This table collects 12 crystals of space group I4/mmm that contain oxygen. Their density and volume per atom were calculated with MACE 0.3.16 at the MACE-MPA-0 level. Keep in mind that the mean atomic mass comes from the chemical formula, not from the calculations.

<table>
<tr><th>crystal</th><th>mean atomic mass (u)</th><th>density (g/cm³)</th><th>volume per atom (Å³)</th></tr>
<tr><td>Na12I2BrClO4</td><td>35.5</td><td>2.82</td><td>20.9</td></tr>
<tr><td>Mg2SiO4</td><td>20.1</td><td>3.54</td><td>9.4</td></tr>
<tr><td>Mg2CrO4</td><td>23.5</td><td>3.58</td><td>10.9</td></tr>
<tr><td>Sr2TiO4</td><td>41.0</td><td>4.86</td><td>14.0</td></tr>
<tr><td>MgZn2O3</td><td>33.8</td><td>5.60</td><td>10.0</td></tr>
<tr><td>La2Mn2Se2O3</td><td>66.0</td><td>5.85</td><td>18.7</td></tr>
<tr><td>Ba2MnMoO6</td><td>52.2</td><td>5.99</td><td>14.5</td></tr>
<tr><td>Mn3Cd2O5</td><td>47.0</td><td>6.24</td><td>12.5</td></tr>
<tr><td>Ba2RuO4</td><td>62.8</td><td>6.56</td><td>15.9</td></tr>
<tr><td>In2CuO4</td><td>51.0</td><td>7.13</td><td>11.9</td></tr>
<tr><td>La2BiO2</td><td>103.8</td><td>7.31</td><td>23.6</td></tr>
<tr><td>HfSn2O6</td><td>56.9</td><td>8.60</td><td>11.0</td></tr>
</table>

Among the crystals in the table, La2BiO2 has the largest volume per atom at 23.6 Å³, and Mg2SiO4 has the smallest at 9.4 Å³. On the whole, mean atomic mass and volume per atom rise together here: a higher mean atomic mass usually comes with a larger volume per atom. One exception is HfSn2O6. Its mean atomic mass is higher than that of Na12I2BrClO4 (56.9 u against 35.5 u), yet its volume per atom is smaller (11.0 Å³ against 20.9 Å³).